Computed volume per atom, formation energy and net spin moment per atom outside the frozen 4f shells for crystals of space group C2/m that contain carbon

For 16 crystals of space group C2/m that contain carbon, the volume per atom, formation energy and net spin moment per atom outside the frozen 4f shells were calculated with PBE, using VASP 6.6.1, and are collected in the table. Values of mean atomic mass are taken from the formula and were not calculated.

```
crystal	volume per atom (Å³)	formation energy (eV/atom)	mean atomic mass (u)	net moment per atom, without frozen 4f (μB)
Tb2Ga3Fe14C2	12.78	-0.14	63	1.222
Ho2Ga3Fe14C2	12.71	-0.15	64	1.220
Dy4Fe3C5	14.96	-0.24	73	0.000
Dy2Fe15Co2C	12.88	-0.04	65	1.741
Dy2Ga3Fe14C2	12.73	-0.15	64	1.220
Sm2Mn13Ni4C2	12.69	-0.06	61	0.270
Tb2Fe17C	13.05	-0.03	64	1.868
Dy8Fe5C12	14.21	-0.21	69	0.232
Er2Fe17C	12.89	-0.05	65	1.855
Sm2Fe17C2	12.77	-0.04	61	1.699
TbSc2NiC4	12.11	-0.34	44	0.000
Pr8Mn5C12	16.62	-0.05	62	0.440
La5Ho2Mn4C9	16.59	-0.24	68	0.001
Sm2Fe5Co12C	12.69	-0.06	65	1.363
Ho2Fe17C	12.94	-0.04	65	1.861
Er7Mn4C9	14.61	-0.34	75	0.000
```

Crystals with a higher formation energy mostly have a larger net spin moment per atom outside the frozen 4f shells as well. One exception is given by Pr8Mn5C12 and Tb2Ga3Fe14C2, with values of formation energy of -0.05 eV/atom and -0.14 eV/atom and values of net spin moment per atom outside the frozen 4f shells of 0.440 μB and 1.222 μB. Here the crystal with the higher formation energy, Pr8Mn5C12, has the smaller net spin moment per atom outside the frozen 4f shells. The mean net spin moment per atom outside the frozen 4f shells is 1.298 μB for the 11 crystals that contain iron and 0.142 μB for all others.